## Crystals of space group Fm-3m that contain fluorine and their calculated density and mean nearest-neighbour distance

The following values are calculated, not measured: density and mean nearest-neighbour distance for 10 crystals of space group Fm-3m that contain fluorine, obtained with PET-OMat-S in UPET.

\begin{tabular}{lrr}
\hline
crystal & density (g/cm³) & mean nearest-neighbour distance (Å) \\
\hline
ZrFeF6 & 3.1 & 2.033 \\
MnZnF6 & 3.4 & 1.866 \\
TiVCl2F6 & 3.5 & 2.145 \\
Rb2KInF6 & 3.6 & 2.387 \\
Rb2NaRhF6 & 4.2 & 2.250 \\
Cs2NaMoF6 & 4.5 & 2.358 \\
Cs2NaBiF6 & 5.0 & 2.500 \\
Cs2InTlF6 & 5.2 & 2.434 \\
CsTlF3 & 5.7 & 2.505 \\
TiTl2AgF6 & 6.4 & 2.262 \\
\hline
\end{tabular}

MnZnF6 shows the smallest mean nearest-neighbour distance (1.866 Å), and CsTlF3 the largest (2.505 Å). On the whole, the density follows the mean nearest-neighbour distance: where the mean nearest-neighbour distance is larger, the density is usually higher too.

This does not hold for Cs2NaBiF6 and TiTl2AgF6. Although the mean nearest-neighbour distance of Cs2NaBiF6 is larger (2.500 Å compared with 2.262 Å), its density is lower (5.0 g/cm³ compared with 6.4 g/cm³). For Rb2NaRhF6 the mean nearest-neighbour distance is 2.250 Å, and for TiTl2AgF6 it is 2.262 Å, so the two are close. Their densities, however, are 4.2 g/cm³ and 6.4 g/cm³.